This memo covers 6 crystals of space group P-62m that contain sulfur. Their maximum zone-centre phonon frequency without LO shift and lattice parameter a come from PET-MAD-S 1.6 calculations run in UPET and are given in the table that follows. Keep in mind that these calculations say nothing about whether every crystal listed can actually be made. Some are known only on paper.

| crystal | max. phonon at Γ, no LO shift (cm⁻¹) | a (Å) |
|---|---|---|
| K4GeCS6 | 903.08 | 6.8886 |
| V3Cu2TeS6 | 474.50 | 5.5111 |
| V3Au2TeS6 | 465.20 | 5.5814 |
| Na2V3TeS6 | 464.45 | 5.5882 |
| Hf3P2S3 | 403.33 | 7.0677 |
| K5AgS3 | 256.79 | 8.5310 |

In most rows, a higher maximum zone-centre phonon frequency without LO shift is paired with a smaller lattice parameter a. Treat this as a tendency, not a rule. When K4GeCS6 and V3Au2TeS6 are compared, the tendency is reversed: K4GeCS6 has the higher maximum zone-centre phonon frequency without LO shift, 903.08 cm⁻¹ against 465.20 cm⁻¹, yet its lattice parameter a is larger, 6.8886 Å against 5.5814 Å.

The mean lattice parameter a is 5.5602 Å among the 3 crystals that contain vanadium and 7.4958 Å among those that do not. The largest lattice parameter a in the table belongs to K5AgS3, and the smallest lattice parameter a belongs to V3Cu2TeS6.